Minimum optical phonon frequency and shear modulus of crystals of space group C2/m

Calculated minimum optical phonon frequency and shear modulus for 13 crystals of space group C2/m (MACE-MPA-0, MACE 0.3.16).

| crystal | min. optical phonon at Γ (cm⁻¹) | shear modulus (GPa) |
|---|---|---|
| Ta3Nb4C7 | 89.9 | 195.4 |
| MnAl2B6 | 134.2 | 110.5 |
| NbMo7 | 154.9 | 108.6 |
| Al6Co5Pd | 118.8 | 94.8 |
| Nb2Co7 | 83.9 | 83.3 |
| WGeSn | 83.8 | 81.2 |
| Ti2W3 | 111.3 | 72.1 |
| Sr4RhSbO8 | 73.9 | 57.4 |
| HfRuSn2O6 | 34.2 | 56.8 |
| GaInAg2O4 | 69.5 | 41.0 |
| Mg6ZnCdSe8 | 49.8 | 36.2 |
| Fe3Pd | 82.2 | 36.0 |
| Al6Co | 15.7 | 28.3 |

Range of shear modulus: from 28.3 GPa for Al6Co up to 195.4 GPa for Ta3Nb4C7. Where the minimum optical phonon frequency is higher, the shear modulus tends to be higher as well. Compare Fe3Pd with HfRuSn2O6: Fe3Pd has the higher minimum optical phonon frequency (82.2 cm⁻¹ against 34.2 cm⁻¹) but the lower shear modulus (36.0 GPa against 56.8 GPa). The 3 crystals that contain niobium have a mean shear modulus of 129.1 GPa, the others one of 61.4 GPa.